The density and maximum atomic spin moment of 8 crystals that contain rhodium have been calculated with PBEsol, using VASP. The results are collected in the following table.

```
crystal,density (g/cm³),max. spin moment of an atom (μB)
Co2Rh3Ru (C2/m),11.681,1.2
Co7Rh3Ru2 (P321),10.954,1.4
Co2AgRh (P3m1),10.580,1.8
Co13Rh3 (Cmm2),10.099,1.7
Al4CoPtRh2 (P4/mmm),9.061,0.4
Al3CoNiRh (Immm),6.875,0.4
Al3CoNiRh (P3m1),6.867,0.3
BaSrRhO4 (I4mm),6.522,0.3
```

Crystals with a higher density tend to have a larger maximum atomic spin moment as well. Against the trend, a higher density is found for Co2Rh3Ru than for Co2AgRh (11.681 g/cm³ and 10.580 g/cm³), whereas the maximum atomic spin moment of Co2Rh3Ru is smaller: 1.2 μB, compared with 1.8 μB. For the 3 entries that contain aluminium, the mean maximum atomic spin moment comes to 0.4 μB. The other entries give a mean of 1.3 μB.